The table below lists the calculated mean nearest-neighbour distance and density of 11 crystals that contain germanium, obtained with LDA in GPAW.

<table>
<tr><th>crystal</th><th>mean nearest-neighbour distance (Å)</th><th>density (g/cm³)</th></tr>
<tr><td>Zr2Fe3Ge (P6_3/mmc)</td><td>2.5395</td><td>8.5</td></tr>
<tr><td>Hg2GeSe4 (I-4)</td><td>2.4537</td><td>7.5</td></tr>
<tr><td>GeSnTe2 (P4/mmm)</td><td>3.0221</td><td>6.7</td></tr>
<tr><td>NbGeC2 (P3m1)</td><td>2.0039</td><td>6.2</td></tr>
<tr><td>TaSi3Ge4 (P-43m)</td><td>2.4194</td><td>5.2</td></tr>
<tr><td>CaGeO3 (cubic perovskite)</td><td>2.0095</td><td>5.2</td></tr>
<tr><td>SiGe9 (Cm)</td><td>2.4185</td><td>5.1</td></tr>
<tr><td>SiGe3 (P-3m1)</td><td>2.4015</td><td>4.7</td></tr>
<tr><td>MgGeO3 (P4mm)</td><td>1.8521</td><td>4.4</td></tr>
<tr><td>Mg2GePBr3 (P4/mmm)</td><td>2.6712</td><td>4.2</td></tr>
<tr><td>GeS (zinc blende)</td><td>2.5633</td><td>3.4</td></tr>
</table>

Of all entries, GeSnTe2 shows the largest mean nearest-neighbour distance, 3.0221 Å, and MgGeO3 the smallest, 1.8521 Å. Within this table, the mean nearest-neighbour distance and the density show no clear relation to each other. Hg2GeSe4 and SiGe9 have nearly the same mean nearest-neighbour distance (2.4537 Å and 2.4185 Å), yet their density values differ clearly, at 7.5 g/cm³ and 5.1 g/cm³.